Results for crystals of three elements: density, minimum direct gap and volume per atom

Calculations with rev-vdW-DF2 in VASP yield the density, minimum direct gap and volume per atom of 8 crystals of three elements, which the table collects. The mean atomic mass is not a result of the calculations but follows directly from the formula.

\begin{tabular}{lrrrrr}
\hline
crystal & structure & density (g/cm³) & minimum direct gap (eV) & volume per atom (Å³) & mean atomic mass (u) \\
\hline
Ca3SiS & P3m1 & 2.2 & 0.765 & 27.445 & 36.08 \\
Ca2SiO4 & I4/mmm & 3.8 & 5.131 & 10.644 & 24.61 \\
CdSe4S & Pmn2\_1 & 4.0 & 0.506 & 31.685 & 76.73 \\
Cd3HgS4 & Cm & 5.4 & 0.523 & 25.757 & 83.26 \\
TiAsI & P3m1 & 5.5 & 0.718 & 25.225 & 83.23 \\
PbSnS2 & Pmc2\_1 & 6.4 & 1.002 & 25.412 & 97.51 \\
MoTeSe & Pm & 7.3 & 0.837 & 23.005 & 100.84 \\
W4Se5O3 & Cm & 9.3 & 0.979 & 17.516 & 98.18 \\
\hline
\end{tabular}

In most cases, where the minimum direct gap is larger, the volume per atom is smaller. Compare PbSnS2 and MoTeSe: the first has the larger minimum direct gap, 1.002 eV against 0.837 eV, but its volume per atom is larger, 25.412 Å³ against 23.005 Å³. Of the crystals in the table, CdSe4S has the largest volume per atom, 31.685 Å³, and Ca2SiO4 the smallest volume per atom, 10.644 Å³. Among the crystals, 4 contain sulfur. Their volumes per atom average 27.575 Å³, those of the others 19.098 Å³.